**A table of density, volume per atom and formation energy for crystals of space group P321**

Calculations with PBEsol in the unnamed plane-wave code supply the density, volume per atom and formation energy of 9 crystals of space group P321, which the following table sets side by side. We take the mean atomic mass straight from each formula rather than from the calculations.

```
crystal,density (g/cm³),mean atomic mass (u),volume per atom (Å³),formation energy (eV/atom)
Ta5W5N12,14.19,90.5,10.599,-0.822
Ta5Nb5N12,10.66,69.9,10.888,-1.299
Ta5Cr5N12,10.25,60.6,9.812,-0.875
Ta5V5N12,10.12,60.3,9.902,-1.217
ZrTiO2,6.22,42.8,11.416,-2.712
Sr3TaIn3Si2O14,5.39,46.5,14.319,-2.578
Sr3TaGa3Si2O14,5.15,40.6,13.090,-2.741
Al10WMo,5.02,45.8,15.146,-0.200
Sr3TaAl3Si2O14,4.59,35.0,12.667,-3.109
```

Sort the crystals by density, and their volumes per atom mostly run the other way. Compare Ta5W5N12 with Ta5Cr5N12. The density is higher for Ta5W5N12, 14.19 g/cm³ against 10.25 g/cm³, and still the volume per atom of Ta5W5N12 is larger: 10.599 Å³ against 9.812 Å³. Heavier atoms make up for the extra space. The atoms of Ta5W5N12 average 90.5 u, those of Ta5Cr5N12 only 60.6 u, so Ta5W5N12 ends up denser even with the larger volume per atom, because density is mean atomic mass over volume per atom. Ta5Nb5N12 likewise defies the tendency when set against Ta5V5N12. Its density reaches 10.66 g/cm³, while Ta5V5N12 stops at 10.12 g/cm³. Yet the volume per atom of Ta5Nb5N12, 10.888 Å³, is larger than that of Ta5V5N12, 9.902 Å³. Why is Ta5Nb5N12 denser than Ta5V5N12 when its volume per atom is larger? Its average atomic mass of 69.9 u outweighs the 60.3 u of Ta5V5N12, and since density is mean atomic mass divided by volume per atom, this accounts for it.

Whether every one of these crystals can be made is a question such calculations leave open. Some exist only on paper.